## Comparing crystals that contain antimony by bulk modulus and effective electron mass

Using Quantum ESPRESSO and PBEsol, we calculated the bulk modulus and effective electron mass for 11 crystals that contain antimony, and the table shows the results.

```
crystal      structure  bulk modulus (GPa)  electron mass (mₑ)
B3Sb2As           Imm2                 115               0.296
K4CdSb2           R-3m                  14               0.223
B6SbAsP4          C222                 150               0.340
InAlSb2          P-4m2                  49               0.038
Al6Sb5P           Pmm2                  58               0.220
Al3GaSb4         P-4m2                  54               0.141
Al3SbAsP          P3m1                  67               0.331
AlSb          wurtzite                  54               0.150
TaFeSb    half-Heusler                 193               0.337
Al3Sb2As          P3m1                  58               0.097
Al4Sb3As           R3m                  57               0.104
```

Crystals with a larger effective electron mass tend to have a higher bulk modulus as well, though not in every case. The trend does not hold for K4CdSb2 and Al3Sb2As. With 0.223 mₑ against 0.097 mₑ, K4CdSb2 is the one whose effective electron mass is larger, but its bulk modulus is lower (14 GPa against 58 GPa).